### Films with (111) faces: density of states near the Fermi level and work function

The table lists density of states near the Fermi level and work function for 9 films with (111) faces. All values were calculated with PBEsol in GPAW 26.7.0.

| crystal | crystal structure | film | DOS within 0.2 eV of the Fermi level (states/eV per atom) | work function (eV) |
|---|---|---|---|---|
| Sc3In(111) | Cu3Au type | 10.3 Å | 1.8 | 3.8 |
| Cd(111) | – | 13 Å, Cd at the surface | 0.4 | 4.2 |
| Ga3Au2Sb(111) | – | 14 Å, Sb at the surface | 0.3 | 4.3 |
| TiAl3(111) | Cu3Au type | 11.4 Å | 0.4 | 4.5 |
| Nb9Ga2Sn(111) | – | 7 Å, Ga at the surface | 1.3 | 4.8 |
| TiCo3(111) | Cu3Au type | 6.1 Å | 1.1 | 4.9 |
| NbCo3(111) | Cu3Au type | 10.3 Å | 1.4 | 5.0 |
| Co3Mo(111) | Cu3Au type | 4.1 Å | 1.3 | 5.1 |
| Ru(111) | fcc | 6.5 Å | 1.0 | 5.2 |

The highest density of states near the Fermi level belongs to Sc3In(111) (1.8 states/eV per atom), and the lowest density of states near the Fermi level to Ga3Au2Sb(111) (0.3 states/eV per atom). Work function and density of states near the Fermi level show no clear relation in this table.